### The defect formation energy, density of states near the Fermi level and maximum shift of a host atom of point defects in crystals that contain scandium, as calculated

All values in the table come from r2SCAN+rVV10 calculations in the unnamed plane-wave code, and they cover the defect formation energy, density of states near the Fermi level and maximum shift of a host atom of 6 point defects in crystals that contain scandium.

```
crystal,crystal structure,defect,defect formation energy (eV),DOS within 0.4 eV of the Fermi level (states/eV per atom),max. shift of a host atom (Å)
Sc7P3,P6_3mc,"Sc vacancy (site 1 of 3), cell of 39 atoms",2.8,0.87,0.365
Sc8N5,R-3m,"Sc interstitial, cell of 53 atoms",4.8,0.40,0.333
Ba2ScPbO6,Fm-3m,"Ba vacancy, cell of 29 atoms",10.7,0.88,0.151
LiSc2Co,Heusler,"Li-on-Sc antisite, cell of 32 atoms",1.3,0.66,0.115
ThSc3As4,Pm-3m,"Th vacancy, cell of 31 atoms",4.2,0.20,0.101
Sc2AlSi2,P4/mbm,"B interstitial, cell of 31 atoms",1.0,0.36,0.085
```

The Ba vacancy in Ba2ScPbO6 has the highest density of states near the Fermi level in the table, at 0.88 states/eV per atom, and the Th vacancy in ThSc3As4 the lowest, at 0.20 states/eV per atom. On the whole, the maximum shift of a host atom rises with the density of states near the Fermi level in this table.

The Ba vacancy in Ba2ScPbO6 doesn't follow this. Its density of states near the Fermi level is higher than that of the Sc vacancy in Sc7P3 (0.88 states/eV per atom against 0.87 states/eV per atom), yet its maximum shift of a host atom, 0.151 Å, is smaller than the 0.365 Å of the Sc vacancy in Sc7P3. For the Sc vacancy in Sc7P3 and the Ba vacancy in Ba2ScPbO6, a similar density of states near the Fermi level (0.87 states/eV per atom, 0.88 states/eV per atom) goes with a clearly different maximum shift of a host atom (0.365 Å, 0.151 Å). All defects here are neutral. Their energies refer to atoms exchanged with the pure elements.